Values of net spin moment per atom and density of states near the Fermi level in films that contain titanium

Using GPAW 26.7.0 and LDA, we obtained the net spin moment per atom and density of states near the Fermi level of 8 films that contain titanium, listed in the table that follows. The crystal structures had been relaxed with PBEsol before these calculations.

\begin{tabular}{lrrrr}
\hline
crystal & crystal structure & film & net moment per atom (μB) & DOS within 0.2 eV of the Fermi level (states/eV per atom) \\
\hline
TiAu2(110) & I4/mmm & 7.2 Å & 0.000 & 0.9 \\
Ba2TiMnSe6(10-10) & – & 12 Å, Se at the surface & 0.277 & 0.3 \\
Ba2TiMnTeSe5(10-10) & – & 12 Å, Te at the surface & 0.271 & 0.4 \\
TiVSi2(100) & – & 7 Å, V at the surface & 0.000 & 0.9 \\
TiMnFe2Sb2(110) & – & 8 Å, Mn at the surface & 0.394 & 1.0 \\
ScTiFe2Sb2(110) & – & 8 Å, Sc at the surface & 0.035 & 1.0 \\
TiZnFe2Sb2(110) & – & 8 Å, Zn at the surface & 0.110 & 1.0 \\
Ti3O5(001) & – & 10 Å, Ti at the surface & 0.000 & 0.5 \\
\hline
\end{tabular}

The mean density of states near the Fermi level is 1.0 states/eV per atom among the 3 entries that contain antimony and 0.6 states/eV per atom among those that do not. In this table, the net spin moment per atom shows no clear dependence on the density of states near the Fermi level.